Here we list minimum direct gaps for 8 crystals of space group C2/m that contain oxygen. The calculations used HSE06@PBE and were run in GPAW. Before these calculations, all structures had been relaxed with PBE. The column for mean atomic mass is taken from the formula. No calculation was needed for it.

| crystal | minimum direct gap (eV) | mean atomic mass (u) |
|---|---|---|
| Li2CO3 | 6.641 | 12 |
| Na2CO3 | 5.707 | 18 |
| NbAlO4 | 5.857 | 31 |
| SiGeSn2O8 | 2.891 | 39 |
| Y2O3 | 5.964 | 45 |
| NaSn2BiO6 | 3.374 | 57 |
| Ba2LaNbO6 | 5.071 | 60 |
| NaBiO2 | 2.589 | 66 |

- The table shows a trend. Where the minimum direct gap is larger, the mean atomic mass is mostly lower.
- The trend does not hold for Y2O3 and Na2CO3. Minimum direct gap: 5.964 eV for Y2O3, 5.707 eV for Na2CO3. Mean atomic mass: 45 u for Y2O3, 18 u for Na2CO3. So Y2O3 has the larger minimum direct gap, but its mean atomic mass is higher.
- This also happens for Ba2LaNbO6 and SiGeSn2O8. Ba2LaNbO6 has a larger minimum direct gap than SiGeSn2O8 (5.071 eV vs. 2.891 eV). Its mean atomic mass is still higher than that of SiGeSn2O8 (60 u vs. 39 u).
- Among these crystals, the minimum direct gap of Li2CO3 is largest, at 6.641 eV. The minimum direct gap of NaBiO2 is smallest, at 2.589 eV.
- 3 crystals in the table contain sodium. Their mean minimum direct gap is 3.890 eV, against 5.285 eV for the rest.